### Table of band gap and density: crystals that contain phosphorus

The table lists band gap and density for 15 crystals that contain phosphorus. All values were calculated with SCAN in VASP.

```
crystal     structure  band gap (eV)  density (g/cm³)
TaP            I4_1md           0.00            11.35
Mo2AsP           Pmm2           0.00             8.20
Nb6As5P         P-62m           0.00             7.72
BaPd2AsP         P4mm           0.00             7.06
NbVP2            Imm2           0.00             5.90
SnP         rock salt           0.00             5.79
In2PN           P-4m2           0.00             5.66
Zr3P4           I-43d           0.00             5.41
Al6Sb3As2P         Cm           0.80             3.84
AlInP2           P3m1           1.75             3.71
Al6As3P2N        P31m           1.29             3.31
Al2InP3         I-4m2           1.87             3.30
Al3Ga2P5        I-4m2           1.85             3.06
Ca2MgPN        P4/mmm           0.00             2.67
AlBP2             R3m           0.86             2.60
```

- Density and band gap tend to move in opposite directions. A higher density usually comes with a smaller band gap.
- Against the trend, Al6Sb3As2P has a higher density than Ca2MgPN, 3.84 g/cm³ against 2.67 g/cm³, and a band gap that is larger, 0.80 eV against 0.00 eV.
- 11.35 g/cm³ for TaP is the highest density listed. The lowest is 2.60 g/cm³, for AlBP2.
- Of the crystals listed, 6 contain aluminium. For them the density averages 3.30 g/cm³. The remaining crystals average 6.64 g/cm³.